**Computed Debye temperature and shear modulus for crystals that contain gallium**

The Debye temperature and shear modulus shown here for 15 crystals that contain gallium were not measured but calculated, with PET-OMat-S as implemented in UPET.

| crystal | elastic Debye temperature (K) | shear modulus (GPa) |
|---|---|---|
| GaCo4AuS8 (F-43m) | 406.1 | 53.1 |
| Al2Ga2SbAs3 (Cm) | 321.2 | 36.2 |
| La2TiGaO6 (P4/mmm) | 479.7 | 73.4 |
| GaInCd4Ag2Se8 (Amm2) | 185.6 | 15.5 |
| GaIn2Sb3 (I-4m2) | 194.2 | 19.4 |
| Ga3InAsN3 (P3m1) | 397.1 | 52.6 |
| Al2Ga2Se3S3 (P1) | 277.4 | 21.4 |
| Li2Ga2Te3Se (Fmm2) | 200.4 | 15.2 |
| AlGaAu2O4 (R-3m) | 375.6 | 63.9 |
| ScAlGa3InN6 (R3) | 543.3 | 76.4 |
| Ga5InP6 (P3m1) | 388.1 | 44.4 |
| Mn4Ga5Ni (P4/mmm) | 389.4 | 61.1 |
| AlGaBi2 (P3m1) | 181.9 | 19.9 |
| AlGaCu2Rh2Ru2 (P4mm) | 382.3 | 72.4 |
| Ga2InAs2P (Imm2) | 301.3 | 34.3 |

The shear modulus and the Debye temperature tended to rise together: where the shear modulus was higher, the Debye temperature was usually higher as well. A comparison of AlGaAu2O4 and Ga3InAsN3 gave a contrary result: AlGaAu2O4 had a higher shear modulus (63.9 GPa, against 52.6 GPa for Ga3InAsN3), but its Debye temperature was lower (375.6 K, against 397.1 K). Of the crystals in the table, ScAlGa3InN6 had the highest shear modulus, at 76.4 GPa, and Li2Ga2Te3Se the lowest, at 15.2 GPa.